Calculations with rVV10 in the unnamed plane-wave code gave the ionisation energy, band gap, mean nearest-neighbour distance and electron affinity of 10 sheets that contain tungsten. The table below shows the results.

```
crystal,form,ionisation energy (eV),band gap (eV),mean nearest-neighbour distance (Å),electron affinity (eV)
HfW2O8,single layer,9.01,3.77,1.812,5.236
ZnWO4,2 layers,7.67,3.18,1.868,4.491
W2MoS6,single layer,5.94,1.69,2.435,4.246
WMoTe3S,2 layers,5.24,0.97,2.598,4.276
Ag2WSe4,single layer,5.21,1.10,2.479,4.107
WMoSe4,2 layers,5.19,1.13,2.569,4.064
WMoTe2S2,single layer,5.17,1.06,2.543,4.106
WSe2,3 layers,5.03,1.11,2.573,3.922
WMoTe4,single layer,4.92,1.02,2.764,3.900
WTe2,single layer,4.82,1.02,2.766,3.799
```

The band gap of HfW2O8 is 3.77 eV. This is the largest value in the table. The band gap of WMoTe3S is the smallest, at 0.97 eV. Crystals with a larger mean nearest-neighbour distance mostly have a smaller band gap.

The tendency does not hold for WMoSe4 and Ag2WSe4. The mean nearest-neighbour distance of WMoSe4 is larger: 2.569 Å against 2.479 Å. But its band gap is larger: 1.13 eV against 1.10 eV. An additional exception involves WSe2 and WMoTe2S2. WSe2 has a larger mean nearest-neighbour distance, with 2.573 Å against 2.543 Å for WMoTe2S2. Its band gap of 1.11 eV is nevertheless larger than the 1.06 eV of WMoTe2S2. The mean band gap is 1.02 eV for the 4 crystals that contain tellurium. It is 2.00 eV for the rest.